### Calculated maximum shift of a host atom and outward shift of the neighbours of point defects in crystals that contain iron

Using MACE 0.3.16 at the MACE-MPA-0 level, we calculated the maximum shift of a host atom and outward shift of the neighbours of 14 point defects in crystals that contain iron. The results are tabulated below.

```
crystal,crystal structure,defect,max. shift of a host atom (Å),mean outward shift of neighbours (Å)
FeSbO4,I-4m2,"Sb vacancy, cell of 35 atoms",0.49,0.2
SrFe2P4O14,P-1,"Fe-on-P antisite (site 2 of 2), cell of 42 atoms",0.51,0.2
MnIn2FeO6,P-6m2,"O vacancy (next to 3 Mn), cell of 29 atoms",0.12,0.1
ZrFe2,cubic Laves,"Zr-on-Fe antisite, cell of 24 atoms",0.10,0.1
FeNiP,P-62m,"Fe-on-P antisite (next to 3 Fe and 6 Ni), cell of 27 atoms",0.10,0.1
AlFeCo2,Heusler,"Fe vacancy, cell of 31 atoms",0.02,0.0
CrFeO3,R-3,"Cr-on-Fe antisite, cell of 40 atoms",0.02,0.0
FeCo,P2_1/m,"Fe-on-Co antisite, cell of 32 atoms",0.02,0.0
FeNiB,Ima2,"Ni-on-Fe antisite, cell of 24 atoms",0.02,0.0
FeNi3,Cu3Au type,"Ni vacancy, cell of 31 atoms",0.05,0.0
Fe6PdPt,P4/mmm,"Fe-on-Pd antisite, cell of 32 atoms",0.04,0.0
AlFe2BiO6,R3,"Al-on-Fe antisite (site 1 of 2), cell of 40 atoms",0.14,-0.1
NaFeAs,P4/nmm,"Fe vacancy, cell of 23 atoms",0.21,-0.1
Mn2Fe2Co,I4mm,"Mn vacancy (next to 4 Co and 4 Fe), cell of 24 atoms",0.15,-0.1
```

Within this set, knowing the outward shift of the neighbours of a crystal says little about its maximum shift of a host atom. Averaged over the 5 crystals that contain oxygen, the maximum shift of a host atom is 0.26 Å. The remaining crystals average 0.08 Å.